Crystals that contain yttrium: calculated band gap, formation energy and volume per atom

Below are 13 crystals that contain yttrium with their band gap, formation energy and volume per atom, as calculated using CP2K 2026.2 with PBE. Unlike the other columns, the mean atomic mass is taken from the formula rather than calculated.

```
crystal            band gap (eV)  mean atomic mass (u)  formation energy (eV/atom)  volume per atom (Å³)
Y6TaNbO14 (C2/m)           3.036                 46.88                      -3.413                 13.35
Y2ScAlO6 (P-6m2)           3.098                 34.57                      -3.385                 12.90
Lu2Y2SO5 (C2)              3.575                 63.98                      -3.206                 16.08
Y6TeO12 (R-3)              2.027                 44.90                      -3.073                 14.02
LaYTi2O6 (P4/mmm)          0.000                 41.95                      -3.051                 12.07
Li4YTaO6 (C2)              4.081                 32.80                      -2.685                 10.48
LaYGa2O6 (R32)             3.360                 46.33                      -2.599                 11.89
LaYH2O4 (Pm)               3.985                 36.73                      -2.591                 12.48
RbYTe2 (P6_3/mmc)          1.391                107.39                      -1.435                 38.12
Y4GaN5 (R-3m)              0.596                 49.54                      -1.346                 13.82
LuYBiP (R3m)               0.000                125.96                      -1.201                 26.07
YPd3I2N2 (Cc)              0.000                 86.25                      -0.203                 23.33
Y2HfTiC8 (Pmmm)            0.000                 41.69                       0.182                 10.00
```

Of all entries, RbYTe2 has the largest volume per atom at 38.12 Å³, while Y2HfTiC8 has the smallest at 10.00 Å³. Where mean atomic mass is higher, volume per atom is usually larger too. One exception: LaYGa2O6 has the higher mean atomic mass (46.33 u against 34.57 u for Y2ScAlO6), yet its volume per atom (11.89 Å³) is smaller than that of Y2ScAlO6 (12.90 Å³). The 8 crystals that contain oxygen have a mean volume per atom of 12.91 Å³. The others average 22.27 Å³. PBE usually gives volumes slightly larger than measured, and so densities slightly too low.